# A comparison of lattice parameter a and density across crystals of space group I4/mcm that contain lead

Calculations with PBEsol in GPAW provide the lattice parameter a and density of 9 crystals of space group I4/mcm that contain lead, which are set out in the table below.

```
crystal   a (Å)  density (g/cm³)
ZnPbS2     7.10             6.91
PtPb2      6.95            14.62
BaPbO3     5.99             8.35
PdPb2      6.87            12.63
CsPbI3     8.61             5.09
AuPb2      7.33            13.33
ZnPbSe2    7.39             7.89
CsPb2Cl5   8.01             5.09
ZnPbTe2    7.87             8.10
```

- The largest lattice parameter a in the table is found for CsPbI3, namely 8.61 Å, and the smallest for BaPbO3, namely 5.99 Å.
- On the whole, crystals with a larger lattice parameter a tend to have a lower density, although the tendency is not without exceptions.
- An exception can be seen in PtPb2 compared with BaPbO3, since PtPb2 has a larger lattice parameter a (6.95 Å as opposed to 5.99 Å) but a higher density (14.62 g/cm³ as opposed to 8.35 g/cm³).
- The comparison of ZnPbTe2 with ZnPbS2 gives a further exception. Here the larger lattice parameter a belongs to ZnPbTe2 (7.87 Å, against 7.10 Å for ZnPbS2), while the density of ZnPbTe2, at 8.10 g/cm³, is higher than the 6.91 g/cm³ found for ZnPbS2.